For 18 crystals that contain niobium I calculated the density of states near the Fermi level and Fermi velocity with PW91, using VASP. The results are in the table. I did not relax the structures with the method used for these numbers. They were relaxed with PBE first. The mean atomic mass in the table is not a calculated result. It follows from the formula.

| crystal | mean atomic mass (u) | DOS within 0.2 eV of the Fermi level (states/eV per atom) | mean Fermi velocity (×10⁵ m/s) |
|---|---|---|---|
| TaNbAsP (Imm2) | 94.9 | 0.15 | 3.3 |
| HfNbC2 (R-3m) | 73.9 | 0.33 | 6.2 |
| TaNbC2 (R-3m) | 74.5 | 0.34 | 7.3 |
| TiNbCN (R3m) | 41.7 | 0.35 | 6.1 |
| NbC (rock salt) | 52.5 | 0.37 | 8.0 |
| ZrNbSiB (R3m) | 55.8 | 0.38 | 3.8 |
| TaNbC2 (P-6m2) | 74.5 | 0.40 | 4.4 |
| NbVC2 (R-3m) | 42.0 | 0.45 | 4.7 |
| NbSiC2 (R3m) | 36.3 | 0.47 | 3.3 |
| NbC (zinc blende) | 52.5 | 0.50 | 5.3 |
| TaNbCN (Pmm2) | 75.0 | 0.55 | 3.7 |
| ZrNbSiGe (R3m) | 71.2 | 0.59 | 3.5 |
| NbMnP2 (P-3m1) | 52.4 | 0.60 | 3.0 |
| TaNbCN (P3m1) | 75.0 | 0.62 | 3.5 |
| ZrNbSiC (R3m) | 56.1 | 0.68 | 3.4 |
| ZrNbCN (Pmm2) | 52.5 | 0.78 | 3.0 |
| NbNiWMo (F-43m) | 107.8 | 1.24 | 2.6 |
| ScNbVMo (Pm) | 71.2 | 1.28 | 2.8 |

On the whole, the density of states near the Fermi level is lower where the Fermi velocity is higher. One pair that does not fit is NbC (zinc blende) (Fermi velocity 5.3 ×10⁵ m/s, density of states near the Fermi level 0.50 states/eV per atom) and TaNbAsP (Fermi velocity 3.3 ×10⁵ m/s, density of states near the Fermi level 0.15 states/eV per atom). The Fermi velocity of NbC (zinc blende) is higher, and still its density of states near the Fermi level is higher. Of all entries, ScNbVMo comes out with the highest density of states near the Fermi level (1.28 states/eV per atom). The lowest density of states near the Fermi level is that of TaNbAsP, at 0.15 states/eV per atom.